## Formation energy and density across crystals of four elements

For 13 crystals of four elements, I give the formation energy and density below. These are calculated values, obtained with PBE as implemented in CP2K.

```
crystal,formation energy (eV/atom),density (g/cm³)
B6SbP2N3 (P31m),0.13,4.07
TaWSi2Ge2 (C2),-0.07,10.22
YPd3I2N2 (Cc),-0.20,6.14
TlBiTeSe (P4/mmm),-0.26,8.10
Pb10TeSeS8 (P-1),-0.55,7.38
NbAlCoRh (P4mm),-0.55,8.48
Ni2PtIrSi4 (Pm),-0.58,9.38
Al4NiIr2Ru (Pmmm),-0.81,10.20
Zr2HfTaN4 (P3m1),-1.62,10.66
KLuSn2O6 (Amm2),-1.83,6.48
K4PdPtF12 (R-3m),-2.13,3.69
Na2ZrMoO6 (R3),-2.37,4.32
BaSrTi2O6 (R3m),-3.12,5.30
```

The density is highest for Zr2HfTaN4 and lowest for K4PdPtF12, at 10.66 g/cm³ and 3.69 g/cm³ respectively. Sorting by formation energy does not bring the density into any recognisable order.

PBE usually gives volumes slightly larger than measured, and so densities slightly too low. These calculations do not show whether every one of these crystals can be made, and some exist only on paper.